# Results for crystals that contain copper: maximum zone-centre phonon frequency without LO shift and shear modulus

We calculated maximum zone-centre phonon frequency without LO shift and shear modulus for 11 crystals that contain copper with PET-OMat-S in UPET, and the results are collected in the table below.

| crystal | max. phonon at Γ, no LO shift (cm⁻¹) | shear modulus (GPa) |
|---|---|---|
| Li3Cu (Cu3Au type) | 418.3 | 7 |
| Cu5Se2S3 (R3m) | 300.4 | 12 |
| NiCu2Ag3Sn2 (Amm2) | 182.0 | 24 |
| CaV4CuO12 (P-1) | 972.2 | 25 |
| Ta3Cu (Cu3Au type) | 189.6 | 26 |
| MgCuO2 (Pmc2_1) | 553.2 | 29 |
| GaFe2Cu2Ag3 (Pmmm) | 212.5 | 33 |
| CoCuGe2 (Pmn2_1) | 255.7 | 39 |
| NiCu5Sn2 (Pmm2) | 221.6 | 40 |
| AlCuPt (Imma) | 381.4 | 52 |
| Nb3AlCuMo3 (Pmm2) | 329.8 | 58 |

The shear modulus is highest for Nb3AlCuMo3, at 58 GPa, and lowest for Li3Cu, at 7 GPa. We could not find any clear link between shear modulus and maximum zone-centre phonon frequency without LO shift in these results.